## Crystals that contain gallium: volume per atom and density

Below you will find 6 crystals that contain gallium. Their volume per atom and density were computed with LDA in SIESTA. Unlike the other columns, the mean atomic mass is taken from the formula and not from the calculations.

| crystal | volume per atom (Å³) | mean atomic mass (u) | density (g/cm³) |
|---|---|---|---|
| GaB3As4 (R3m) | 15.6 | 50 | 5.354 |
| AlGa3O6 (Cm) | 10.0 | 33 | 5.532 |
| GaInTe5 (I-4) | 31.0 | 118 | 6.284 |
| GaIn2BiSb2 (Imm2) | 33.1 | 125 | 6.291 |
| GaAuS2 (R-3m) | 19.4 | 83 | 7.061 |
| SrGa2Ir3 (P6/mmm) | 17.2 | 134 | 12.928 |

Among these crystals, GaIn2BiSb2 has the largest volume per atom (33.1 Å³) and AlGa3O6 the smallest (10.0 Å³). If you compare pairs of crystals, the one with the larger volume per atom mostly also has the higher mean atomic mass. Compare GaInTe5 with SrGa2Ir3: GaInTe5 has a larger volume per atom (31.0 Å³ versus 17.2 Å³), and still its mean atomic mass of 118 u is lower than the 134 u of SrGa2Ir3.